A look at minimum direct gaps in crystals of four elements

For 12 crystals of four elements, we calculated the minimum direct gaps. The calculations used HSE06 and were carried out in VASP. The atomic positions and cells come from an earlier relaxation with PBEsol. Unlike the other columns, the mean atomic mass is not a calculated value. It is read off the formula.

| crystal | mean atomic mass (u) | minimum direct gap (eV) |
|---|---|---|
| BaCaLi2Bi2 (P-3m1) | 102 | 1.17 |
| Zn3Hg2SeS4 (Imm2) | 80 | 1.56 |
| MgCd2Se2S (Cmc2_1) | 73 | 2.51 |
| Ba3HfTi2O9 (P4/mmm) | 55 | 3.27 |
| Mg3ZnSe2S2 (P3m1) | 45 | 3.20 |
| La2ScAlO6 (P4/mmm) | 45 | 4.37 |
| Ca2NiPtO6 (P-3m1) | 43 | 2.60 |
| InBPN (R3m) | 43 | 0.92 |
| Sc2TaNbO8 (P2) | 41 | 5.33 |
| Ca3ZrTi2O9 (P-3m1) | 30 | 4.03 |
| Mg3ZnGe2O8 (R-3m) | 29 | 4.19 |
| K2NaScF6 (Fm-3m) | 26 | 9.13 |

The minimum direct gap spans a range from 0.92 eV for InBPN to 9.13 eV for K2NaScF6. As a rule, the mean atomic mass is lower where the minimum direct gap is larger. Ba3HfTi2O9 and InBPN break the pattern. The minimum direct gap of Ba3HfTi2O9, 3.27 eV, is larger than the 0.92 eV of InBPN. Even so, its mean atomic mass is higher: 55 u against 43 u.